# Calculated transverse speed of sound, Poisson's ratio and elastic constant C13 of crystals that contain nickel

Below are 8 crystals that contain nickel with their transverse speed of sound, Poisson's ratio and elastic constant C13. The values come from MACE-MPA-0 calculations in MACE.

| crystal | structure | transverse speed of sound (km/s) | Poisson's ratio | C13 (GPa) |
|---|---|---|---|---|
| Ta2Al3Ni | R-3m | 3.473 | 0.25 | 107 |
| Co2NiCu | I4/mmm | 3.240 | 0.29 | 145 |
| FeNi2Pd | P4/mmm | 3.117 | 0.29 | 150 |
| Co2NiCu | R3m | 3.128 | 0.29 | 95 |
| Zr3Al3NiCu2 | P-62m | 3.051 | 0.30 | 100 |
| GaCo4Ni3 | P4/mmm | 3.097 | 0.30 | 149 |
| FeNi2Pd | I4/mmm | 2.921 | 0.31 | 155 |
| TiAlNiRh | P4mm | 2.754 | 0.36 | 156 |

At 3.473 km/s, the transverse speed of sound of Ta2Al3Ni is the highest in the table. That of TiAlNiRh, 2.754 km/s, is the lowest. There is a general tendency for the Poisson's ratio to decrease as the transverse speed of sound increases.